The table holds calculated linear thermal expansion coefficient at 300 K and basal-plane Drude plasma energy. It covers 7 crystals that contain platinum. The calculations used PBEsol in VASP 6.6.1.

| crystal | linear thermal expansion at 300 K (×10⁻⁶/K) | basal-plane Drude plasma energy (eV) |
|---|---|---|
| PtIr (P4/mmm) | 7.21 | 8.4 |
| HfPtRuSi2 (I-4m2) | 8.16 | 4.4 |
| Al3Pt2 (P-3m1) | 9.04 | 5.9 |
| CuPt (P4/mmm) | 10.21 | 7.0 |
| PtSb (NiAs type) | 10.40 | 6.6 |
| CdPt (P4/mmm) | 12.28 | 6.6 |
| PtPb (NiAs type) | 12.57 | 7.3 |

Of all entries, PtIr has the highest basal-plane Drude plasma energy: 8.4 eV. At the other end is HfPtRuSi2, with 4.4 eV. There is no clear link between the basal-plane Drude plasma energy and the linear thermal expansion coefficient at 300 K in these data.